This record gives calculated Fermi velocity and density of states at the Fermi level for 6 crystals of three elements. The calculations were run in VASP with AM05. The crystal structures had been relaxed with PBE beforehand.

```
crystal,mean Fermi velocity (×10⁵ m/s),DOS at the Fermi level (states/eV per atom)
HfTiN2 (P-3m1),4.064,0.42
HfWN2 (P-3m1),4.210,0.18
HfRuN2 (P-3m1),2.091,0.77
HfMoN2 (P-3m1),3.936,0.24
HfVN2 (P-3m1),2.803,0.62
ScNbC2 (R-3m),5.440,0.16
```

The highest density of states at the Fermi level in the table belonged to HfRuN2, at 0.77 states/eV per atom, and the lowest to ScNbC2, at 0.16 states/eV per atom. A higher Fermi velocity mostly went together with a lower density of states at the Fermi level. The trend did not hold for HfTiN2 compared with HfMoN2. Although HfTiN2 had the higher Fermi velocity (4.064 ×10⁵ m/s versus 3.936 ×10⁵ m/s), its density of states at the Fermi level (0.42 states/eV per atom) was higher than that of HfMoN2 (0.24 states/eV per atom).